For 11 gold vacancies, the table gives the density of states near the Fermi level and defect formation energy. The calculations used PBE as implemented in Quantum ESPRESSO.

| crystal | crystal structure | defect | DOS within 0.4 eV of the Fermi level (states/eV per atom) | defect formation energy (eV) |
|---|---|---|---|---|
| ScAuGe | P6_3mc | Au vacancy, cell of 35 atoms | 0.238 | 1.16 |
| ZnAu | CsCl type | Au vacancy, cell of 31 atoms | 0.252 | 0.48 |
| NaAu2 | cubic Laves | Au vacancy, cell of 23 atoms | 0.262 | 0.39 |
| Au | bcc | Au vacancy, cell of 31 atoms | 0.287 | 0.46 |
| MgAu | CsCl type | Au vacancy, cell of 31 atoms | 0.292 | -0.07 |
| Sc3Ga8Au3 | Immm | Au vacancy (10-fold site), cell of 27 atoms | 0.412 | 0.34 |
| MnAlAu2 | Heusler | Au vacancy, cell of 31 atoms | 0.414 | 0.94 |
| BaTaAl4Au4 | P4mm | Au vacancy (site 1 of 3), cell of 29 atoms | 0.450 | -0.67 |
| AuSb2 | Pa-3 | Au vacancy, cell of 23 atoms | 0.475 | 1.28 |
| TiAu | P4/nmm | Au vacancy, cell of 31 atoms | 0.669 | 1.87 |
| LaAu2 | Imma | Au vacancy, cell of 23 atoms | 0.745 | -0.01 |

At 1.87 eV, the defect formation energy of the Au vacancy in TiAu is the highest in the set. The defect formation energy of the Au vacancy in BaTaAl4Au4 is the lowest, at -0.67 eV. The defect formation energy and the density of states near the Fermi level show no clear relation in this table.

The defects carry no charge. Their energies refer to atoms exchanged with the pure elements.